For this exercise we took 13 crystals of space group Pm-3m and calculated their minimum direct gap, mean nearest-neighbour distance and density with PBE, using Quantum ESPRESSO. The results are in the table.

```json
[
  {"crystal": "Li4Br3Cl", "minimum direct gap (eV)": 5.19, "mean nearest-neighbour distance (Å)": 2.715, "density (g/cm³)": 3.143},
  {"crystal": "Na3SI", "minimum direct gap (eV)": 2.48, "mean nearest-neighbour distance (Å)": 2.887, "density (g/cm³)": 2.497},
  {"crystal": "K8Te3Se", "minimum direct gap (eV)": 2.11, "mean nearest-neighbour distance (Å)": 3.444, "density (g/cm³)": 2.439},
  {"crystal": "Ba3CaF8", "minimum direct gap (eV)": 6.11, "mean nearest-neighbour distance (Å)": 2.543, "density (g/cm³)": 4.443},
  {"crystal": "Zn3CdF8", "minimum direct gap (eV)": 3.15, "mean nearest-neighbour distance (Å)": 2.231, "density (g/cm³)": 5.484},
  {"crystal": "Sr3CaF8", "minimum direct gap (eV)": 6.75, "mean nearest-neighbour distance (Å)": 2.460, "density (g/cm³)": 3.929},
  {"crystal": "Ag4Br3Cl", "minimum direct gap (eV)": 2.58, "mean nearest-neighbour distance (Å)": 2.895, "density (g/cm³)": 6.048},
  {"crystal": "Sr3PN", "minimum direct gap (eV)": 0.55, "mean nearest-neighbour distance (Å)": 2.745, "density (g/cm³)": 3.921},
  {"crystal": "Ca3CdF8", "minimum direct gap (eV)": 5.09, "mean nearest-neighbour distance (Å)": 2.383, "density (g/cm³)": 3.826},
  {"crystal": "Mg3TeC", "minimum direct gap (eV)": 0.82, "mean nearest-neighbour distance (Å)": 2.435, "density (g/cm³)": 3.878},
  {"crystal": "Mg3PbF8", "minimum direct gap (eV)": 4.99, "mean nearest-neighbour distance (Å)": 2.265, "density (g/cm³)": 4.824},
  {"crystal": "Ba3CaBr8", "minimum direct gap (eV)": 3.87, "mean nearest-neighbour distance (Å)": 3.228, "density (g/cm³)": 4.078},
  {"crystal": "Sc3AlN4", "minimum direct gap (eV)": 0.44, "mean nearest-neighbour distance (Å)": 2.215, "density (g/cm³)": 4.160}
]
```

In this set of crystals, the density told us little about the minimum direct gap. We saw no clear pattern between them. Among the crystals, 4 contain calcium. Their mean minimum direct gap was 5.46 eV, while the others had a mean minimum direct gap of 2.48 eV.